None of the values below were measured. The lattice parameter c, formation energy and band gap of these 7 crystals of space group Cm that contain phosphorus were calculated with rSCAN in VASP.

\begin{tabular}{lrrr}
\hline
crystal & c (Å) & formation energy (eV/atom) & band gap (eV) \\
\hline
WMoAs2P2 & 5.1549 & -0.298 & 0.00 \\
WMoSbAsP2 & 5.3873 & -0.138 & 0.00 \\
WMoSb2P2 & 5.5505 & -0.075 & 0.00 \\
Ga4As3P & 6.8721 & -0.470 & 1.18 \\
Al4As3P & 6.8841 & -0.669 & 1.75 \\
In2AsP & 7.3489 & -0.372 & 0.50 \\
In4As3P & 7.4141 & -0.379 & 0.26 \\
\hline
\end{tabular}

Along Al4As3P 1.75 eV, Ga4As3P 1.18 eV, In4As3P 0.26 eV, with a single element moving down its group, the band gap goes down without a break. As a rule, the formation energy falls as the band gap rises in this table. Not every pair fits. With a band gap of 0.50 eV, In2AsP is ahead of In4As3P at 0.26 eV, but its formation energy of -0.372 eV/atom is higher than the -0.379 eV/atom of In4As3P. Split the table in two. The 3 crystals that contain molybdenum average 0.00 eV in band gap, the remainder 0.92 eV.

A word of caution: calculations like these do not show that each crystal can be made, and some have never existed outside of paper.